# A look at formation energy, volume per atom and band gap in crystals of three elements

The table below gathers 12 crystals of three elements and gives their formation energy, volume per atom and band gap, all calculated with PBEsol in ABINIT 10.8.3.

```
crystal   structure  formation energy (eV/atom)  volume per atom (Å³)  band gap (eV)
LiAlO2     P4_12_12                      -2.764                  10.4            4.6
Sc2Ti2O7       C2/m                      -3.371                  12.9            3.7
AlB3N4        P-43m                      -1.118                   7.0            3.5
Mg5Te4Se        I-4                      -0.895                  31.8            2.3
AlIn3O6          R3                      -1.945                  11.6            1.7
Al2MoO6       P-31m                      -2.554                   9.3            1.7
MgCdSe2        P3m1                      -0.892                  27.2            1.3
YGaN2          P3m1                      -0.941                  14.6            1.0
SrInAs         P3m1                      -0.697                  29.1            0.4
Ti4CN3       P4/mmm                      -1.734                   9.4            0.0
W2SiC         P-6m2                      -0.057                  12.4            0.0
TaNb3Sb4         C2                      -0.166                  20.7            0.0
```

Broadly speaking, a larger band gap goes hand in hand with a lower formation energy in this table. The comparison between MgCdSe2 and Ti4CN3 breaks the pattern. The band gap is 1.3 eV for MgCdSe2 and 0.0 eV for Ti4CN3, but the formation energy of MgCdSe2, -0.892 eV/atom, is higher than the -1.734 eV/atom found for Ti4CN3. The formation energy spans a range from -3.371 eV/atom for Sc2Ti2O7 up to -0.057 eV/atom for W2SiC. The 4 crystals in the table that contain oxygen have a mean formation energy of -2.659 eV/atom, compared with -0.812 eV/atom for the rest.